For 7 crystals that contain tungsten I computed the minimum direct gap and mean nearest-neighbour distance with r2SCAN in the unnamed plane-wave code, and the results are collected in the table below.

\begin{tabular}{lrrr}
\hline
crystal & structure & minimum direct gap (eV) & mean nearest-neighbour distance (Å) \\
\hline
CaWS4 & I4\_1/a & 1.201 & 2.3244 \\
HfWO5 & Pm & 1.324 & 1.8871 \\
RbNbWO6 & Imma & 3.385 & 2.0518 \\
Zn2CdWO6 & Imm2 & 1.790 & 1.9289 \\
W3TeO12 & Pmm2 & 1.792 & 1.8387 \\
W3SeO12 & Pmm2 & 1.468 & 1.7626 \\
WSnO5 & Cm & 2.580 & 1.9085 \\
\hline
\end{tabular}

In this table the minimum direct gap and the mean nearest-neighbour distance show no clear relation to each other. The mean nearest-neighbour distance spans from 1.7626 Å for W3SeO12 up to 2.3244 Å for CaWS4.